Data set: mean nearest-neighbour distances of crystals of space group Fmm2

For 9 crystals of space group Fmm2, we report the mean nearest-neighbour distances as obtained from calculations with r2SCAN, run in the unnamed plane-wave code. The mean atomic mass listed here follows from the formula and is therefore independent of the calculations.

| crystal | mean atomic mass (u) | mean nearest-neighbour distance (Å) |
|---|---|---|
| K3PSe2S2 | 46.29 | 2.501 |
| Li3PSe2S2 | 34.23 | 2.263 |
| CdCu2SnTe2S2 | 84.69 | 2.451 |
| Ta2V2C3N | 64.23 | 2.152 |
| W2MoSi4Ge2 | 80.14 | 2.599 |
| ZrHfTa2Si2 | 114.63 | 2.664 |
| InAu12Sb3 | 177.73 | 2.905 |
| Zr2HfSnTe2O6 | 69.24 | 2.189 |
| Na3PSe2S2 | 40.25 | 2.390 |

Of all entries, InAu12Sb3 has the largest mean nearest-neighbour distance, at 2.905 Å, while Ta2V2C3N has the smallest mean nearest-neighbour distance, at 2.152 Å. Looking at the mean atomic mass and the mean nearest-neighbour distance side by side, the two tend to increase together: a higher mean atomic mass mostly comes with a larger mean nearest-neighbour distance. An example that runs the other way is Ta2V2C3N, whose mean atomic mass of 64.23 u is higher than the 34.23 u of Li3PSe2S2, while its mean nearest-neighbour distance, 2.152 Å, is smaller than the 2.263 Å found for Li3PSe2S2. In the series Li3PSe2S2 2.263 Å, Na3PSe2S2 2.390 Å, K3PSe2S2 2.501 Å, where only one element changes as it moves down its group, the mean nearest-neighbour distance rises at every step. Calculations of this kind do not show whether all of these crystals can actually be made, and some of them exist only on paper.